## Volume per atom and band gap for a set of crystals that contain fluorine

Below are the volume per atom and band gap of 15 crystals that contain fluorine. All values come from PBE calculations run in VASP.

```
crystal	volume per atom (Å³)	band gap (eV)
CsBe2BO3F2 (R32)	14.17	5.94
Pb2BrClF2 (P4mm)	22.34	3.02
CsTlBrF (P4mm)	37.98	2.78
Na2CaOF2 (P4/mmm)	17.05	2.15
BaMnF4 (Cmc2_1)	16.52	1.95
KNaNiF4 (I4mm)	14.49	1.74
K2CrAgF6 (Fm-3m)	16.23	1.73
K2NiF6 (Fm-3m)	15.73	1.68
Ga4P3F3 (C2)	17.67	0.72
ZnCo3F8 (P2/m)	12.04	0.51
GaFeF5 (Immm)	13.29	0.45
Na4PNF2 (P3m1)	16.96	0.00
K2PdF4 (I4/mmm)	17.88	0.00
Li3Co4O4F3 (I4/mmm)	9.19	0.00
CsRbVF6 (F-43m)	20.14	0.00
```

At 37.98 Å³, the volume per atom of CsTlBrF is the largest in the set, while Li3Co4O4F3 comes lowest with 9.19 Å³. Here, volume per atom seems unrelated to band gap. Averaged over the 3 crystals that contain caesium, the volume per atom is 24.10 Å³, compared with 15.78 Å³ for all others.

Measured band gaps are usually larger than those calculated with PBE.